I calculated the degree of spin polarisation near the Fermi level and maximum atomic spin moment of 10 crystals of space group R-3m that contain copper with PBE in FLEUR MaX-R8.1, and the table below lists the results. The mean atomic mass is determined by the formula and is not a computed result.

```
crystal    degree of spin polarisation (%)  mean atomic mass (u)  max. spin moment of an atom (μB)
Co2Cu3                                  61                 61.70                             1.656
Al2Co3Cu3                               60                 52.68                             1.733
Al2Cu3Ru3                                9                 68.48                             1.176
Co3Ni3Cu2                               75                 60.00                             1.902
Ni2Cu3Rh3                               25                 77.09                             0.416
Ni2Cu5                                  14                 62.16                             0.183
NiCu                                    64                 61.12                             0.508
Ni3Cu                                   72                 59.91                             0.682
Mn3Cu2O5                                98                 37.19                             4.029
CoCu                                    63                 61.24                             1.656
```

Crystals with a higher degree of spin polarisation near the Fermi level mostly have a lower mean atomic mass, though not without exceptions. NiCu does not fit this: its degree of spin polarisation near the Fermi level is higher than that of Al2Co3Cu3 (64 % against 60 %), yet its mean atomic mass is higher (61.12 u against 52.68 u).